# Table of densities of states near the Fermi level for crystals of two elements

The table lists the densities of states near the Fermi level of 12 crystals of two elements, calculated with PBEsol in Quantum ESPRESSO. Structural relaxation was done separately, with LDA, before these calculations. The mean atomic mass is derived from the composition and does not depend on the calculations.

| crystal | mean atomic mass (u) | DOS within 0.2 eV of the Fermi level (states/eV per atom) |
|---|---|---|
| Mn2Fe3 (C2/m) | 55.5 | 1.62 |
| CoMo2 (fluorite) | 83.6 | 1.25 |
| CuO (P4_2/mnm) | 39.8 | 0.95 |
| BaPd5 (P6/mmm) | 111.6 | 0.89 |
| SrPd5 (P6/mmm) | 103.3 | 0.86 |
| NbMo5 (Cmmm) | 95.4 | 0.52 |
| NbO2 (P4_2/mnm) | 41.6 | 0.50 |
| TaSi (Cmmm) | 104.5 | 0.40 |
| PtGe (P2_13) | 133.9 | 0.31 |
| MoO2 (P4_2/mnm) | 42.6 | 0.30 |
| ZnCu3 (R-3m) | 64.0 | 0.28 |
| HfSi (Pnma) | 103.3 | 0.22 |

In this set, HfSi has the lowest density of states near the Fermi level, 0.22 states/eV per atom, and Mn2Fe3 the highest, 1.62 states/eV per atom. In this table, the density of states near the Fermi level and the mean atomic mass show no clear relation.